Comparison of minimum direct gaps across crystals that contain bromine

The table below lists the minimum direct gaps of 11 crystals that contain bromine, as calculated with r2SCAN+D3(BJ) in GPAW 26.7.0. The crystal structures had been relaxed with PBE+D3(BJ) before these calculations were made. The mean atomic mass is not a result of the calculations but follows directly from the chemical formula.

```
crystal          mean atomic mass (u)  minimum direct gap (eV)
BrF3 (Cmc2_1)                      34                      2.7
BeBr2 (Ibam)                       56                      6.1
CuAsBr4 (C2/m)                     76                      0.4
SbSBr (Pnma)                       78                      2.1
CuAgBr2 (P-4m2)                    83                      1.1
AgAsBr4 (C2/m)                     84                      1.3
Ca2I3Br (P3m1)                     90                      4.7
CuAuBr2 (P-4m2)                   105                      0.6
CdHgBr4 (P-4m2)                   105                      2.2
Bi2IBrO2 (P4mm)                   109                      2.4
HgIBr (P-4m2)                     136                      1.3
```

At one end of the range lies BeBr2, whose minimum direct gap of 6.1 eV is the largest in the table. At the other end lies CuAsBr4, with 0.4 eV. For the crystals listed here, the mean atomic mass cannot be predicted from the minimum direct gap in any clear way. A mean minimum direct gap of 0.7 eV is obtained for the 3 crystals that contain copper, and one of 2.9 eV for the rest.